### Calculated values: volume per atom, density and formation energy of crystals of space group Fm-3m that contain gold

All values in the table were calculated with PBE in VASP and give the volume per atom, density and formation energy of 6 crystals of space group Fm-3m that contain gold.

```
crystal    volume per atom (Å³)  density (g/cm³)  formation energy (eV/atom)
Au3Pd                      17.3            16.70                       -0.05
Na3Au                      24.8             4.45                       -0.19
Na2YAuCl6                  30.1             3.01                       -1.47
K2YAuCl6                   30.7             3.12                       -1.67
Rb2YAuCl6                  31.1             3.58                       -1.71
Cs2YAuCl6                  31.8             3.99                       -1.75
```

Among these crystals, Cs2YAuCl6 has the largest volume per atom, at 31.8 Å³, and Au3Pd the smallest volume per atom, at 17.3 Å³. Sorting by formation energy gives exactly the reverse order of sorting by volume per atom. In the series Na2YAuCl6 30.1 Å³, K2YAuCl6 30.7 Å³, Rb2YAuCl6 31.1 Å³, Cs2YAuCl6 31.8 Å³, one element moves down its group and the volume per atom increases at each step.